For 13 sheets that contain lead, the minimum direct gap, electron affinity and ionisation energy have been calculated with HSE06@PBE, using GPAW. The results are collected in the table below. All calculations start from structures that had previously been relaxed with rev-vdW-DF2.

| crystal | form | minimum direct gap (eV) | electron affinity (eV) | ionisation energy (eV) |
|---|---|---|---|---|
| PbSe | 2 layers | 1.57 | 3.225 | 4.8 |
| SnPbO2 | 4 layers | 2.42 | 3.730 | 5.2 |
| PbI2 | 2 layers | 3.17 | 3.590 | 6.7 |
| SnPbBr4 | 2 layers | 3.22 | 4.020 | 7.0 |
| GePbO2 | 2 layers | 3.41 | 2.354 | 5.2 |
| PbBr2 | turned 180°, Br over a deeper Br | 3.60 | 4.045 | 7.6 |
| PbIF | single layer | 3.62 | 3.990 | 7.1 |
| PbBrF | 2 layers | 3.70 | 4.056 | 7.8 |
| PbCl2 | parallel, Cl over a deeper Cl | 4.28 | 4.075 | 7.9 |
| CdPbBr4 | single layer | 4.29 | 3.523 | 7.3 |
| PbSeO3 | 2 layers | 4.42 | 2.340 | 6.7 |
| PbC2O4 | single layer | 4.60 | 2.361 | 7.0 |
| BaSn2PbF8 | single layer | 5.61 | 1.418 | 6.8 |

At the upper end of the range, PbCl2 reaches an ionisation energy of 7.9 eV. At the lower end stands PbSe, with 4.8 eV. Crystals with a higher ionisation energy tend to have a larger electron affinity as well, although the relation is not strict. This does not hold for PbC2O4 and SnPbO2. The ionisation energy is 7.0 eV for PbC2O4 and 5.2 eV for SnPbO2, while the electron affinity is 2.361 eV and 3.730 eV, so the electron affinity of PbC2O4 is smaller. Averaged over the 4 crystals that contain bromine, the ionisation energy is 7.4 eV. For the remaining crystals the mean is 6.4 eV.